Calculated elastic constant C44, elastic constant C11, volume per atom and Poisson's ratio for crystals that contain lithium

Here are calculated values for 7 crystals that contain lithium, covering elastic constant C44, elastic constant C11, volume per atom and Poisson's ratio, obtained with MACE-MPA-0 using MACE.

```
crystal    structure  C44 (GPa)  C11 (GPa)  volume per atom (Å³)  Poisson's ratio
Li2TaPO6          R3     135.52     299.76                  9.19           0.1944
Ca2LiReO6      Fm-3m      46.21     154.94                 11.65           0.3152
SrLi4N2     I4_1/amd      15.17     112.12                 13.92           0.2837
LiInPt2       P4/mmm      60.59     186.16                 15.98           0.3101
Li2PbAsN      P4/mmm      16.98     111.42                 16.30           0.3009
LiAl7          P-6m2       9.61      99.21                 16.43           0.3862
Li3Zn          Fm-3m      21.60      20.18                 16.67           0.3165
```

Of all the entries, Li2TaPO6 shows the highest elastic constant C44 (135.52 GPa) and LiAl7 the lowest (9.61 GPa). On the whole, a higher elastic constant C11 goes along with a higher elastic constant C44 in this set. One pair that goes against the trend is SrLi4N2 and Li3Zn. The elastic constant C11 is 112.12 GPa for SrLi4N2 and 20.18 GPa for Li3Zn, while the elastic constant C44 is 15.17 GPa and 21.60 GPa, so the elastic constant C44 of SrLi4N2 is lower despite its higher elastic constant C11.